## Iodine-doped crystals that contain selenium: distance to the site's neighbours and maximum gap near the Fermi level

The distance to the site's neighbours and maximum gap near the Fermi level tabulated here were calculated for 13 iodine-doped crystals that contain selenium. The calculations used r2SCAN and were run in the unnamed plane-wave code.

\begin{tabular}{lrrrr}
\hline
crystal & crystal structure & defect & mean distance to neighbours (Å) & max. gap near the Fermi level (eV) \\
\hline
Zn3Cd3TeSe5 & P3m1 & I-doped, cell of 36 atoms & 2.978 & 0.9 \\
Y4Te4SeS & Imm2 & I-doped, cell of 30 atoms & 3.311 & 1.2 \\
Ga4CdSb4Se & R3m & I-doped, cell of 40 atoms & 2.997 & 0.2 \\
Sc2SeO2 & I4/mmm & I-doped, cell of 25 atoms & 3.395 & 1.6 \\
In2Se3 & – & I-doped, sheet, cell of 30 atoms & 3.146 & 1.6 \\
MgSe & wurtzite & I-doped, cell of 72 atoms & 2.947 & 3.3 \\
Cu3PSe4 & Pmn2\_1 & I-doped, cell of 32 atoms & 2.704 & 0.3 \\
CuBSe2 & I-42d & I-doped, cell of 32 atoms & 2.463 & 0.7 \\
Zn3Al2Se6 & R3 & I-doped, cell of 44 atoms & 2.926 & 2.4 \\
Sb4Te4SeS & P1 & I-doped, cell of 30 atoms & 3.324 & 0.8 \\
Li2Se & antifluorite & I-doped, cell of 48 atoms & 2.905 & 3.3 \\
Sn3TeSe8 & – & I-doped, sheet, cell of 36 atoms & 3.142 & 0.5 \\
Zn2TeSe & P3m1 & I-doped, cell of 36 atoms & 2.847 & 1.1 \\
\hline
\end{tabular}

I-doped Zn3Cd3TeSe5 and I-doped MgSe have almost the same distance to the site's neighbours (2.978 Å and 2.947 Å) but a clearly different maximum gap near the Fermi level (0.9 eV and 3.3 eV). The distance to the site's neighbours and the maximum gap near the Fermi level do not appear to be related in any consistent way here.